## Crystals of space group Cm: band gaps

The table lists band gaps for 6 crystals of space group Cm, calculated with WC+SOC in GPAW. All structures were relaxed with r2SCAN before these calculations. Atomic masses were taken from the formulas. They are not calculation output.

| crystal | band gap (eV) | mean atomic mass (u) |
|---|---|---|
| Ge3Sn5 | 0.0 | 101 |
| Ga5InAs5P | 0.3 | 72 |
| AlGa4InAs5P | 0.4 | 69 |
| Al2Ga3InAs5P | 0.5 | 65 |
| Al3Ga2InAs5P | 0.9 | 62 |
| Al5InAs5P | 1.3 | 55 |

Switching the sort key from band gap to mean atomic mass reverses the whole sequence. Band gap is largest for Al5InAs5P, at 1.3 eV, and smallest for Ge3Sn5, at 0.0 eV. Calculations of this kind leave open whether each crystal can be made. Some of them exist only on paper.